## Record of mean nearest-neighbour distance, bulk modulus and Debye temperature for crystals of three elements

The table below lists the mean nearest-neighbour distance, bulk modulus and Debye temperature of 8 crystals of three elements, all calculated with PET-OMat-S in UPET 0.3.1.

| crystal | mean nearest-neighbour distance (Å) | bulk modulus (GPa) | elastic Debye temperature (K) |
|---|---|---|---|
| TaMoN2 (Pmm2) | 2.21 | 353.84 | 598.16 |
| Ti2SiN (R-3m) | 2.24 | 164.01 | 429.13 |
| Al5NiCu (R3m) | 2.61 | 98.91 | 360.52 |
| TaSeN (P4/nmm) | 2.38 | 167.43 | 351.36 |
| PdIrSi2 (Pmm2) | 2.46 | 183.68 | 348.60 |
| CuPtIr (P3m1) | 2.65 | 233.31 | 321.94 |
| Hf3TiMo8 (P-4m2) | 2.80 | 196.64 | 306.17 |
| CdAg2Au (P3m1) | 2.93 | 86.46 | 172.04 |

CdAg2Au came out with the largest mean nearest-neighbour distance (2.93 Å), while TaMoN2 had the smallest mean nearest-neighbour distance (2.21 Å). The table showed a tendency for the Debye temperature to be lower in crystals whose mean nearest-neighbour distance was larger. Al5NiCu and TaSeN were one exception. Although Al5NiCu had the larger mean nearest-neighbour distance (2.61 Å, against 2.38 Å for TaSeN), its Debye temperature of 360.52 K was higher than the 351.36 K of TaSeN.